## Crystals that contain niobium compared by elastic constant C11, heat capacity at 300 K and Debye temperature

For each of 8 crystals that contain niobium the table gives elastic constant C11, heat capacity at 300 K and Debye temperature from PBEsol calculations run in VASP.

| crystal | structure | C11 (GPa) | isobaric heat capacity at 300 K (J/(K·mol of atoms)) | elastic Debye temperature (K) |
|---|---|---|---|---|
| Nb3Rh | Pm-3n | 412.37 | 24.41 | 407.3 |
| TaNbRuW | F-43m | 464.72 | 24.12 | 380.1 |
| NbCo2Ir | P4/mmm | 448.05 | 24.09 | 494.8 |
| NbW3 | P4/mmm | 456.40 | 23.91 | 368.5 |
| NbW3 | Fm-3m | 493.54 | 23.87 | 369.1 |
| NbGaFe2 | Heusler | 383.88 | 22.89 | 524.4 |
| KNbS2 | P6_3/mmc | 147.86 | 22.41 | 424.9 |
| NbH2 | fluorite | 290.07 | 9.61 | 590.2 |

Sorting by Debye temperature roughly reverses the order by elastic constant C11, with lower elastic constants C11 mostly among crystals of higher Debye temperature. Not every pair fits. Although the Debye temperature of NbGaFe2 is higher than that of KNbS2 (524.4 K, 424.9 K), its elastic constant C11, 383.88 GPa, is higher than the 147.86 GPa of KNbS2. Averaged over the 3 crystals that contain tungsten, the Debye temperature is 372.6 K, against 488.3 K for the rest. NbH2 has the highest Debye temperature in the table (590.2 K), and NbW3 (P4/mmm) has the lowest Debye temperature (368.5 K).